I ran HSE06@PBE calculations in GPAW for 11 films with (10-10) faces that contain selenium, and the table collects their ionisation energy, electron affinity and band gap. I used structures that had already been relaxed with r2SCAN.

| crystal | crystal structure | film | ionisation energy (eV) | electron affinity (eV) | band gap (eV) |
|---|---|---|---|---|---|
| HgSe(10-10) | P3_121 | 9.8 Å | 6.4 | 4.4 | 1.94 |
| CdSe(10-10) | wurtzite | 11.2 Å | 6.2 | 4.3 | 1.90 |
| Pb6Te5Se(10-10) | P-3m1 | 3.9 Å | 4.8 | 3.9 | 0.91 |
| ZnPbSeS(10-10) | P6_3mc | 10.2 Å | 5.7 | 3.9 | 1.88 |
| Cd2SeS(10-10) | P6_3mc | 3.7 Å | 6.2 | 3.7 | 2.50 |
| MgCd5SeS5(10-10) | P31m | 6.2 Å | 6.7 | 3.7 | 3.05 |
| CdPbSe2(10-10) | P6_3mc | 7.3 Å | 5.7 | 3.6 | 2.09 |
| ZnSe(10-10) | wurtzite | 10.4 Å | 6.3 | 3.6 | 2.71 |
| Cd3TeSe2(10-10) | P6_3mc | 3.8 Å | 5.8 | 3.6 | 2.23 |
| CdPbSeS(10-10) | P6_3mc | 7.1 Å | 5.8 | 3.5 | 2.30 |
| Mg3Se2S(10-10) | P-3m1 | 9.8 Å | 5.0 | 3.4 | 1.62 |

Crystals with a larger band gap mostly have a higher ionisation energy as well, though not in every case. CdPbSeS(10-10) does not fit the trend. Compared with HgSe(10-10), its band gap is larger (2.30 eV against 1.94 eV), while its ionisation energy is lower (5.8 eV against 6.4 eV). CdPbSe2(10-10) and CdSe(10-10) likewise do not fit. Of the two, CdPbSe2(10-10) has the larger band gap, 2.09 eV as opposed to 1.90 eV, yet I get an ionisation energy of 5.7 eV for CdPbSe2(10-10), which is lower than the 6.2 eV of CdSe(10-10). Ionisation energy ranges from 4.8 eV for Pb6Te5Se(10-10) up to 6.7 eV for MgCd5SeS5(10-10). Averaged over the 4 crystals that contain lead, the ionisation energy is 5.5 eV, against 6.1 eV for the rest.